**Defect formation energy and maximum gap near the Fermi level for a set of point defects in crystals that contain gallium**

All the values in the table below come from calculations, not measurements: PBEsol in GPAW was used to work out the defect formation energy and maximum gap near the Fermi level of 10 point defects in crystals that contain gallium.

```
crystal       crystal structure                                                                                     defect  defect formation energy (eV)  max. gap near the Fermi level (eV)
CsGaS2                     C2/c                                                               Ga vacancy, cell of 31 atoms                          4.07                                1.84
GaAs                   wurtzite                                                               Ga vacancy, cell of 35 atoms                          2.51                                0.36
GaAlAs2                    P3m1                Al interstitial, −0.8% biaxial strain in the (0001) plane, cell of 37 atoms                          1.94                                0.82
Ga2Tl2Te3Se                Fmm2                                                 Te vacancy (site 2 of 2), cell of 31 atoms                          1.88                                0.21
SrGa2Te4                   Cccm                                                 Te vacancy (site 1 of 2), cell of 27 atoms                          1.83                                0.39
Ga3Sb2As                   Imm2                                As-on-Ga antisite (next to 2 As and 2 Sb), cell of 30 atoms                          1.46                                0.30
Ga5CuSe8                  P-42m                                          Cu-on-Ga antisite (site 2 of 2), cell of 28 atoms                          1.32                                0.63
Ga7Te10                     R32                                                 Te vacancy (site 2 of 5), cell of 33 atoms                          0.99                                0.71
Al2Ga3Sb3As2               Imm2                                                        Sb-on-As antisite, cell of 30 atoms                          0.40                                0.39
GaAl3As4                    R3m  Ga-on-Al antisite (site 1 of 3), −2% biaxial strain in the (0001) plane, cell of 32 atoms                          0.26                                1.08
```

There is no clear link between the defect formation energy and the maximum gap near the Fermi level among these crystals.